This table collects calculated density and mean nearest-neighbour distance for 13 crystals of two elements. The calculations were carried out in LAMMPS 22 Jul 2025 with EAM. The mean atomic mass was not calculated but simply worked out from each formula.

| crystal | density (g/cm³) | mean nearest-neighbour distance (Å) | mean atomic mass (u) |
|---|---|---|---|
| NiCu2 (Cmcm) | 8.779 | 2.51 | 61.9 |
| Al3Cu5 (P-6m2) | 5.695 | 2.46 | 49.8 |
| Au4Mo (C2/m) | 17.095 | 2.88 | 176.8 |
| TaMo (CsCl type) | 13.747 | 2.79 | 138.4 |
| TiMo3 (Fm-3m) | 8.687 | 2.75 | 83.9 |
| CoMo3 (Immm) | 9.619 | 2.63 | 86.7 |
| Pd3Pt2 (C2/m) | 16.025 | 2.72 | 141.9 |
| Fe3Ni2 (Fmmm) | 8.406 | 2.43 | 57.0 |
| Fe7W (Im-3m) | 9.868 | 2.50 | 71.8 |
| TaPd (R-3m) | 14.246 | 2.84 | 143.7 |
| TaPd (CsCl type) | 13.741 | 2.83 | 143.7 |
| Al4Pt (I4/m) | 6.501 | 2.79 | 60.6 |
| Al2Ni (P2_1/m) | 4.673 | 2.53 | 37.6 |

- Au4Mo comes out with the largest mean nearest-neighbour distance in the table, 2.88 Å, whilst Fe3Ni2 has the smallest mean nearest-neighbour distance, 2.43 Å.
- There is a general tendency for the mean nearest-neighbour distance to be larger where the mean atomic mass is higher.
- CoMo3 and Al4Pt are a case where the tendency fails, since CoMo3 has the higher mean atomic mass (86.7 u compared with 60.6 u) but a mean nearest-neighbour distance that is smaller (2.63 Å compared with 2.79 Å).